The table below has 12 titanium vacancies in it. The columns are defect formation energy, maximum shift of a host atom, density of states near the Fermi level and outward shift of the neighbours. None of it is measured. It all comes from PBE runs in Quantum ESPRESSO.

| crystal | crystal structure | defect | defect formation energy (eV) | max. shift of a host atom (Å) | DOS within 0.4 eV of the Fermi level (states/eV per atom) | mean outward shift of neighbours (Å) |
|---|---|---|---|---|---|---|
| HfTiC2 | R-3m | Ti vacancy, cell of 27 atoms | 8.87 | 0.1 | 0.29 | 0.104 |
| TiC | rock salt | Ti vacancy, cell of 31 atoms | 8.66 | 0.1 | 0.25 | 0.057 |
| TiCrS4 | Cmmm | Ti vacancy, cell of 23 atoms | 6.27 | 0.2 | 0.60 | 0.048 |
| Ti4CN3 | R-3m | Ti vacancy (next to 3 C and 3 N), cell of 31 atoms | 5.36 | 0.1 | 0.33 | 0.066 |
| Ti2NbCN2 | P3m1 | Ti vacancy (next to 6 N), cell of 23 atoms | 3.44 | 0.1 | 0.34 | 0.085 |
| Zr2TiN3 | P-3m1 | Ti vacancy, cell of 23 atoms | 3.33 | 0.1 | 0.32 | 0.105 |
| Ti2Cd | I4/mmm | Ti vacancy, cell of 26 atoms | 2.59 | 0.1 | 0.92 | -0.024 |
| TiNbSi4 | Amm2 | Ti vacancy, cell of 29 atoms | 2.03 | 0.2 | 0.33 | -0.105 |
| Ti3NbSi4 | Pmmm | Ti vacancy (site 3 of 3), cell of 31 atoms | 1.92 | 0.2 | 0.63 | -0.090 |
| ZrTi2O | Cmmm | Ti vacancy, cell of 31 atoms | 1.84 | 0.1 | 0.77 | 0.056 |
| Hf3TiN4 | Pm-3m | Ti vacancy, cell of 31 atoms | 1.65 | 0.1 | 0.36 | 0.103 |
| Ti2Al3Co3 | P-4m2 | Ti vacancy (next to 8 Al and 4 Co), cell of 31 atoms | 1.17 | 0.2 | 0.90 | -0.063 |

The defect formation energy runs from 1.17 eV for the Ti vacancy in Ti2Al3Co3 up to 8.87 eV for the Ti vacancy in HfTiC2. The density of states near the Fermi level and the defect formation energy mostly pull in opposite directions. The crystals with the higher density of states near the Fermi level tend to have the lower defect formation energy. But look at the Ti vacancy in Ti2Cd and the Ti vacancy in Hf3TiN4. The Ti vacancy in Ti2Cd has the higher density of states near the Fermi level, 0.92 states/eV per atom against 0.36 states/eV per atom. Yet its defect formation energy is higher: 2.59 eV against 1.65 eV.